Calculated values of the longitudinal speed of sound, formation energy and elastic constant C44 are given below for 8 crystals of space group I4/mmm. They were obtained with PET-OMat-S, using UPET.

| crystal | longitudinal speed of sound (km/s) | formation energy (eV/atom) | C44 (GPa) |
|---|---|---|---|
| ZrHf4C5 | 6.30 | -0.9861 | 151.2 |
| HfTi2CN2 | 7.64 | -1.4750 | 149.3 |
| Ti2NbN3 | 8.48 | -1.4797 | 99.1 |
| Mn4Pt5 | 3.82 | -0.3083 | 68.3 |
| Hf2Pd | 3.79 | -0.5260 | 60.2 |
| LaMn4Ga8 | 4.39 | -0.2657 | 47.1 |
| Zr2Ta3N5 | 5.67 | -1.2575 | 39.1 |
| HgPb2Te2Se | 2.62 | -0.2741 | 11.8 |

At one end of the range lies ZrHf4C5, with an elastic constant C44 of 151.2 GPa, and at the other end lies HgPb2Te2Se, with an elastic constant C44 of 11.8 GPa. In general, a higher longitudinal speed of sound is accompanied by a higher elastic constant C44, although the relation is not strict.

Comparison of Ti2NbN3 with ZrHf4C5 shows a departure from this pattern. The longitudinal speed of sound of Ti2NbN3 is higher (8.48 km/s compared with 6.30 km/s), whereas its elastic constant C44 is lower (99.1 GPa compared with 151.2 GPa). The 3 crystals that contain hafnium have a mean elastic constant C44 of 120.2 GPa, while the mean for the remaining crystals is 53.1 GPa.